For this exercise we take 10 crystals of space group P4/nmm that contain oxygen and tabulate their minimum direct gaps, values that were calculated with LDA using FLEUR MaX-R8.1. Before these calculations, the structures were relaxed with PBEsol, a different method. The mean atomic mass is fixed by the formula, so it is not among the calculated results.

```
crystal,minimum direct gap (eV),mean atomic mass (u)
ZnPbO2,1.09,76.14
LaAgSO,1.26,73.71
LaIO,3.13,93.94
LaOF,4.50,57.97
LiLaSO,3.01,48.48
LuBrO,4.09,90.29
WO3,0.52,57.96
LaClO,3.86,63.45
NaLaSO,3.07,52.49
LaCuSO,1.51,62.63
```

The minimum direct gap is largest for LaOF, at 4.50 eV, and smallest for WO3, at 0.52 eV. If we compare the minimum direct gap with the mean atomic mass, no clear pattern emerges from these crystals. Compare LaIO and NaLaSO. Their minimum direct gap is almost equal (3.13 eV and 3.07 eV), while the mean atomic mass is 93.94 u for the first and 52.49 u for the second.